Point defects in crystals that contain lead: maximum gap near the Fermi level and substitution energy

Calculations with PBEsol in CP2K 2026.2 give the maximum gap near the Fermi level and substitution energy of 8 point defects in crystals that contain lead, collected in the table below.

```
crystal     crystal structure                                                               defect  max. gap near the Fermi level (eV)  substitution energy (eV)
PbTiO3                   Pmm2  N-doped, +0.75% biaxial strain in the (100) plane, cell of 30 atoms                                 1.4                     4.817
ZrTiPb2O6                P4mm                                           Cl-doped, cell of 30 atoms                                 2.4                     3.515
PbSe                rock salt                                           Ru-doped, cell of 54 atoms                                 0.3                     2.976
PbF2                     Immm  Bi-doped, +1.6% biaxial strain in the (110) plane, cell of 24 atoms                                 4.0                     2.514
Pb2TeS                   R-3m                                           Cl-doped, cell of 28 atoms                                 0.3                    -0.605
BaTi2PbO6                I4mm                                           Zr-doped, cell of 30 atoms                                 1.8                    -0.656
ZrTi2Pb3O9                 Pm                                           Hf-doped, cell of 30 atoms                                 2.2                    -1.492
LiGaPb2O6               P-31m                                           Sb-doped, cell of 30 atoms                                 0.5                    -2.850
```

N-doped PbTiO3 tops the list for substitution energy with 4.817 eV, while Sb-doped LiGaPb2O6 comes last with -2.850 eV. Knowing the substitution energy of a crystal here says little about its maximum gap near the Fermi level. Only neutral defects are considered, and the energies count atoms as exchanged with the pure elements.